For 10 crystals that contain selenium, the mean nearest-neighbour distance, minimum direct gap and density were calculated with PBEsol in the unnamed code. The results are listed in the table below.

```
crystal       structure  mean nearest-neighbour distance (Å)  minimum direct gap (eV)  density (g/cm³)
Zn3BeSeS3           R3m                                2.216                     2.35             4.25
GaAgSiSe4           I-4                                2.356                     1.71             5.04
Sr2Li2SeSF2        P4mm                                2.460                     3.25             3.94
Sb2Se5           P2_1/c                                2.477                     0.84             5.28
GaAgTeSe     I2_12_12_1                                2.536                     0.23             5.91
Cd2SeS           Pmn2_1                                2.548                     0.70             5.29
Cd3TeSe2         Cmc2_1                                2.665                     0.57             5.74
NaInSe2            R-3m                                2.822                     1.22             5.16
Pb6Te3SeS2         P31m                                2.916                     0.99             6.46
Pb2TeSe            R-3m                                3.101                     0.42             8.37
```

Sorted by minimum direct gap, the crystals fall roughly into the reverse order by density. A larger minimum direct gap usually comes with a lower density. The tendency does not hold for Pb6Te3SeS2 and Cd2SeS. The minimum direct gap of Pb6Te3SeS2, 0.99 eV, is larger than that of Cd2SeS, 0.70 eV, but its density, 6.46 g/cm³, is higher than the 5.29 g/cm³ of Cd2SeS. Of the crystals in the table, 4 contain tellurium. Their mean minimum direct gap is 0.55 eV, against 1.68 eV for the remaining crystals. The minimum direct gap ranges from 0.23 eV for GaAgTeSe to 3.25 eV for Sr2Li2SeSF2.